# Table of calculated defect formation energy and gap between filled and empty levels: tellurium vacancies in crystals that contain sulfur

The table reports defect formation energy and gap between filled and empty levels for 6 tellurium vacancies in crystals that contain sulfur. These values were not measured but calculated, with PBE in Quantum ESPRESSO.

| crystal | crystal structure | defect | defect formation energy (eV) | gap between filled and empty levels (eV) |
|---|---|---|---|---|
| ReTeS | F-43m | Te vacancy, cell of 23 atoms | 2.24 | 0.000 |
| Ge2TeS | Cm | Te vacancy, cell of 35 atoms | 2.11 | 0.117 |
| Bi2Sb2Te3S3 | – | Te vacancy (site 1 of 3), sheet, cell of 19 atoms | 1.42 | 0.315 |
| Ge7Te4SeS2 | Cm | Te vacancy (site 4 of 4), cell of 41 atoms | 2.22 | 0.326 |
| Zn6Te2Se3S | P3m1 | Te vacancy (site 2 of 2), cell of 35 atoms | 2.47 | 0.646 |
| BiSbTe2S | – | Te vacancy (next to 1 Bi and 2 Sb), sheet, cell of 19 atoms | 1.43 | 0.681 |

- The defect formation energy is highest for the Te vacancy in Zn6Te2Se3S (2.47 eV) and lowest for the Te vacancy in Bi2Sb2Te3S3 (1.42 eV).
- Within this set, the gap between filled and empty levels cannot be inferred from the defect formation energy, as no clear trend connects the two.
- A similar defect formation energy does not imply a similar gap between filled and empty levels, as shown by the Te vacancy in Bi2Sb2Te3S3 (1.42 eV, 0.315 eV) and the Te vacancy in BiSbTe2S (1.43 eV, 0.681 eV).

Neutral defects are assumed throughout, and atoms added or removed are taken from or given to the pure elements.